This table collects our HSE06 results for the minimum direct gap, electron affinity and ionisation energy of 8 films that contain oxygen. We run all calculations in the unnamed plane-wave code. We relax the crystal structures with LDA before these calculations.

<table>
<tr><th>crystal</th><th>crystal structure</th><th>film</th><th>minimum direct gap (eV)</th><th>electron affinity (eV)</th><th>ionisation energy (eV)</th></tr>
<tr><td>La2YScO6(010)</td><td>Cm</td><td>3.7 Å</td><td>4.40</td><td>1.09</td><td>5.34</td></tr>
<tr><td>LaYO3(001)</td><td>C2/m</td><td>22.9 Å</td><td>4.80</td><td>1.11</td><td>5.85</td></tr>
<tr><td>CdO(10-10)</td><td>wurtzite</td><td>15.5 Å</td><td>1.17</td><td>5.10</td><td>6.26</td></tr>
<tr><td>ScInO3(0001)</td><td>R-3</td><td>9.5 Å</td><td>4.69</td><td>2.71</td><td>7.40</td></tr>
<tr><td>Ga2O3(001)</td><td>C2/m</td><td>22.3 Å</td><td>3.04</td><td>4.85</td><td>7.87</td></tr>
<tr><td>ZrTi3O8(010)</td><td>Cmmm</td><td>9.8 Å</td><td>3.18</td><td>4.98</td><td>8.12</td></tr>
<tr><td>TiO2(110)</td><td>C2/m</td><td>10.6 Å</td><td>4.49</td><td>3.89</td><td>8.33</td></tr>
<tr><td>CaMoO4(001)</td><td>I4_1/a</td><td>8.3 Å</td><td>4.87</td><td>3.60</td><td>8.47</td></tr>
</table>

In most cases, a larger minimum direct gap goes with a smaller electron affinity. The tendency does not hold for CaMoO4(001) and La2YScO6(010). Although CaMoO4(001) has the larger minimum direct gap of the two, 4.87 eV against 4.40 eV, its electron affinity of 3.60 eV is larger than the 1.09 eV of La2YScO6(010). A close match in minimum direct gap (4.80 eV for LaYO3(001), 4.87 eV for CaMoO4(001)) does not carry over to the electron affinity, which is 1.11 eV for LaYO3(001) and 3.60 eV for CaMoO4(001). The minimum direct gap ranges from 1.17 eV for CdO(10-10) to 4.87 eV for CaMoO4(001).